### Calculated band gaps of crystals of three elements

For 16 crystals of three elements we have calculated the band gaps with PBE0@PBE, using GPAW 26.7.0, and the results are collected in the following table. The geometry of each crystal comes from an earlier relaxation with PBEsol, which is a different method from the one used here. The mean atomic mass needs no calculation of this kind, since the formula determines it.

```
crystal           mean atomic mass (u)  band gap (eV)
K2BrCl (P4/mmm)                  48.39          6.460
Y3GaO6 (Cmc2_1)                  43.24          6.261
Rb3NbO8 (I-42m)                  39.78          5.883
MgGeO3 (R32)                     28.99          5.536
AlBN2 (R-3m)                     16.45          4.678
SnSiO4 (P-42_1m)                 35.13          4.654
MgZnS2 (R3m)                     38.45          4.335
Zn2Sn3O8 (C2/m)                  47.30          3.950
InBiO3 (C2/m)                    74.36          3.368
MgZn3Se4 (Pm)                    67.04          3.305
AlBiO3 (I4/mcm)                  56.79          3.284
HfMoO5 (Pmn2_1)                  50.63          3.170
BaMg2P2 (P-3m1)                  49.58          2.448
Au2GeS3 (Fdd2)                   93.79          1.928
SiSnS3 (R3c)                     48.59          1.922
In2TeS (Pmn2_1)                  97.32          1.278
```

On the whole, the band gap is smaller where the mean atomic mass is higher. This is a tendency, not a strict law. Exceptions exist, and K2BrCl and SnSiO4 provide one. Although K2BrCl has the higher mean atomic mass of the two, 48.39 u against 35.13 u, its band gap of 6.460 eV is larger than that of SnSiO4, 4.654 eV. Another departure concerns InBiO3 and SiSnS3. Although InBiO3 has the higher mean atomic mass of the two, 74.36 u as opposed to 48.59 u, it shows the larger band gap: 3.368 eV against 1.922 eV for SiSnS3. For K2BrCl the mean atomic mass is 48.39 u, for SiSnS3 it is 48.59 u, hardly different. The band gap of the two, 6.460 eV and 1.922 eV, differs clearly. The band gap spans a range from 1.278 eV for In2TeS up to 6.460 eV for K2BrCl. The 4 crystals that contain sulfur have a mean band gap of 2.366 eV, the others one of 4.416 eV.